## Films that contain sulfur: band gap, ionisation energy and surface energy

This table gives 9 films that contain sulfur and their band gap, ionisation energy and surface energy. All values come from LDA calculations run in GPAW 26.7.0.

| crystal | crystal structure | film | band gap (eV) | ionisation energy (eV) | surface energy (J/m²) |
|---|---|---|---|---|---|
| SiS2(110) | I-42d | 17.1 Å | 2.241 | 6.830 | 0.82 |
| SnS2(110) | I-42d | 7.6 Å | 1.225 | 6.366 | 0.71 |
| MgZn2S3(010) | Cc | 11.5 Å | 2.584 | 6.223 | 0.68 |
| Sc2SeS2(100) | I-4m2 | 7.5 Å | 0.421 | 5.850 | 0.59 |
| K2PtS2(010) | Immm | 13.7 Å | 0.538 | 4.243 | 0.58 |
| Ge5Te4S(010) | Cm | 6.1 Å | 0.398 | 4.915 | 0.53 |
| CaMoS2Cl(100) | I-4m2 | 7.6 Å | 0.207 | 5.277 | 0.41 |
| Cd2SeS(100) | Pmn2_1 | 4.2 Å | 2.151 | 6.154 | 0.40 |
| BaSnS2(010) | P2_1/c | 17.8 Å | 1.622 | 3.825 | 0.29 |

Most crystals with a higher ionisation energy also show a higher surface energy. Cd2SeS(100) and K2PtS2(010) are an exception. Cd2SeS(100) has the higher ionisation energy (6.154 eV against 4.243 eV). Yet its surface energy is lower, at 0.40 J/m² against 0.58 J/m².